**Crystals that contain magnesium and their band gap and effective hole mass**

For 10 crystals that contain magnesium, the table gives band gap and effective hole mass. The values come from r2SCAN calculations run in the unnamed code. Geometries come from a prior relaxation with PBEsol. The mean atomic mass is not a calculated result. It follows from the formula.

```
crystal              band gap (eV)  hole mass (mₑ)  mean atomic mass (u)
MgTaNbO6 (P-42_1m)            2.86           1.969                  43.8
Mg4Si2GeSnN8 (P1)             3.23           1.718                  28.5
Mg3ZrHf2O9 (P4/mmm)           1.47           1.699                  44.3
MgZn3Si4N8 (P1)               3.98           1.165                  27.8
Mg5Se2S3 (R3m)                3.45           0.795                  37.6
MgZn4O5 (R3m)                 1.45           0.715                  36.6
MgGeN2 (R-3m)                 3.01           0.683                  31.2
MgMnSeS (R3m)                 1.03           0.607                  47.6
MgZn4Se4S (R3m)               2.06           0.374                  63.4
MgPb6Se7 (R-3m)               0.48           0.135                 130.0
```

Band gap ranges from 0.48 eV for MgPb6Se7 up to 3.98 eV for MgZn3Si4N8. On the whole, band gap runs against mean atomic mass: where the mean atomic mass is higher, the band gap tends to be smaller. Compare MgTaNbO6 with MgZn4O5. MgTaNbO6 has the higher mean atomic mass, 43.8 u against 36.6 u, and still its band gap of 2.86 eV is larger than the 1.45 eV of MgZn4O5. The 3 crystals that contain nitrogen have a mean band gap of 3.41 eV, the others one of 1.83 eV.